Calculated with PBEsol in GPAW, the product of resistivity and mean free path, formation energy and Drude plasma energy of 11 crystals that contain hafnium are listed here. The mean atomic masses are fixed by the formulas and were not calculated.

| crystal | mean atomic mass (u) | resistivity × mean free path (×10⁻¹⁶ Ω m²) | formation energy (eV/atom) | Drude plasma energy (eV) |
|---|---|---|---|---|
| Zr2HfC3 (Immm) | 66.2 | 30.55 | -0.964 | 3.27 |
| ZrHfC2 (R-3m) | 73.4 | 30.49 | -0.972 | 3.32 |
| HfC (rock salt) | 95.3 | 27.03 | -0.997 | 3.56 |
| HfAlCoRh (P4mm) | 91.8 | 13.68 | -0.714 | 3.85 |
| HfTiWC3 (P3m1) | 74.4 | 14.69 | -0.643 | 4.30 |
| HfNbWC3 (P3m1) | 81.9 | 12.98 | -0.531 | 4.73 |
| Hf2PC (R-3m) | 100.0 | 12.91 | -1.133 | 5.23 |
| HfTiSi4 (F222) | 56.4 | 12.18 | -0.610 | 5.38 |
| ZrHfSiB (P4/mmm) | 77.2 | 11.64 | -0.405 | 5.42 |
| Hf2BC (R-3m) | 95.0 | 10.49 | -0.714 | 5.62 |
| HfTiB2 (P4/mmm) | 62.0 | 6.64 | -0.327 | 6.88 |

A higher Drude plasma energy tends to go with a smaller product of resistivity and mean free path, with some exceptions. HfTiWC3 and HfAlCoRh go against this tendency. The Drude plasma energy of HfTiWC3 is 4.30 eV and that of HfAlCoRh is 3.85 eV, but the product of resistivity and mean free path of HfTiWC3, 14.69 ×10⁻¹⁶ Ω m², is larger than that of HfAlCoRh, 13.68 ×10⁻¹⁶ Ω m². Split by whether they contain zirconium, the crystals give mean products of resistivity and mean free path of 24.23 ×10⁻¹⁶ Ω m² for the 3 that do and 13.82 ×10⁻¹⁶ Ω m² for the others. Product of resistivity and mean free path ranges from 6.64 ×10⁻¹⁶ Ω m² for HfTiB2 to 30.55 ×10⁻¹⁶ Ω m² for Zr2HfC3.